**Exercise: change in volume per atom and distance to the site's neighbours of point defects in crystals that contain nitrogen**

The table lists 14 point defects in crystals that contain nitrogen together with their change in volume per atom and distance to the site's neighbours. All values were calculated with PBEsol in VASP 6.6.1.

| crystal | crystal structure | defect | change in volume (%) | mean distance to neighbours (Å) |
|---|---|---|---|---|
| Ti4CN3 | Pm-3m | S-doped, cell of 32 atoms | 3.3 | 2.2943 |
| Ta3Nb3V2N8 | P3m1 | 12.5% B | 2.4 | 2.4094 |
| TiMoN | I4_1md | 10% Bi | 4.7 | 2.5168 |
| Ti2Mo2CN | I-4m2 | B-doped, cell of 30 atoms | 1.2 | 2.1433 |
| TaNb2N3 | Amm2 | Hf-doped, cell of 30 atoms | 0.5 | 2.2397 |
| ZrTiN2 | R-3m | V-doped, cell of 28 atoms | -0.6 | 2.1465 |
| HfSi4GeN8 | F-43m | 6.25% O | 0.8 | 1.9672 |
| Sc3ZrN4 | Pm-3m | P-doped, cell of 32 atoms | 3.4 | 2.4077 |
| Zr3TiN4 | P4/mmm | C-doped, cell of 32 atoms | 0.5 | 2.2320 |
| In4PN3 | Pmm2 | 25% Hg | 2.6 | 2.3068 |
| Sc3Al2N5 | I4/mmm | 6.67% Ti | -1.1 | 2.1072 |
| Na3Ca2LiI2N2 | Fmmm | K-doped, cell of 30 atoms | 1.3 | 2.6016 |
| AlGaAsN | P3m1 | Fe-doped, cell of 32 atoms | -2.7 | 2.2195 |
| GaIn6BN8 | P-42m | 8.33% Sn | 0.4 | 2.0772 |

The distance to the site's neighbours and the change in volume per atom go roughly hand in hand here. A larger distance to the site's neighbours generally comes with a larger change in volume per atom. An example against the trend is Fe-doped AlGaAsN compared with HfSi4GeN8 with 6.25% O. With 2.2195 Å against 1.9672 Å, Fe-doped AlGaAsN has the larger distance to the site's neighbours. Its change in volume per atom, however, is smaller: -2.7 % against 0.8 %. For TiMoN with 10% Bi the change in volume per atom is 4.7 %, the largest value in the table. For Fe-doped AlGaAsN it is -2.7 %, the smallest value.